This table gives calculated formation energy, mean nearest-neighbour distance and density of 11 crystals of space group P4/mmm. The calculations were done with PET-OMat-S in UPET.

```
crystal    formation energy (eV/atom)  mean nearest-neighbour distance (Å)  density (g/cm³)
HfTiSi2                       -0.4645                                2.619             6.51
MnGa2Co                       -0.1989                                2.530             8.28
Ni9PdPt2                      -0.0411                                2.572            11.75
MnAl2                         -0.2180                                2.507             3.77
Co6SiGe                       -0.1537                                2.465             8.59
La2NiSiS6                     -1.1060                                2.458             4.79
Ta6PdPt                       -0.1987                                2.828            16.55
Mn2ZnPd                       -0.0672                                2.667             7.96
ZrTiC2                        -0.8017                                2.262             5.77
MnMo                           0.1132                                2.588             9.38
GePb3Te4                      -0.2952                                3.146             7.43
```

- The highest formation energy belongs to MnMo with 0.1132 eV/atom, the lowest formation energy to La2NiSiS6 with -1.1060 eV/atom.
- In general, the density increases with the formation energy, though not in every case.
- The trend does not always hold. MnAl2 has a higher formation energy than HfTiSi2 (-0.2180 eV/atom against -0.4645 eV/atom), yet its density is lower: 3.77 g/cm³ compared with 6.51 g/cm³.